Below are 7 crystals of two elements. For each one the table gives the volume per atom, elastic constant C11, elastic constant C44 and transverse speed of sound, as calculated with PBE in VASP.

```
crystal   structure  volume per atom (Å³)  C11 (GPa)  C44 (GPa)  transverse speed of sound (km/s)
GeC       rock salt                10.506      271.4     126.88                             4.003
MnNi3    Cu3Au type                11.349      240.1     130.65                             3.265
Cu3Ge    Cu3Au type                12.936      166.3      48.95                             2.203
In2O3          R-3c                13.277      257.4      56.23                             2.929
ZnPt3    Cu3Au type                15.157      271.7      93.81                             1.971
Cd3Mo    Cu3Au type                19.182      140.5      64.72                             2.218
CaTe2          Pa-3                36.631       47.2       8.05                             1.495
```

There is a general tendency for the transverse speed of sound to be lower in crystals whose volume per atom is larger. Exceptions exist. For In2O3, the volume per atom is 13.277 Å³ and the transverse speed of sound 2.929 km/s, for Cu3Ge they are 12.936 Å³ and 2.203 km/s, so the volume per atom of In2O3 is larger while its transverse speed of sound is higher. The largest volume per atom in the table belongs to CaTe2 (36.631 Å³). The smallest volume per atom belongs to GeC (10.506 Å³).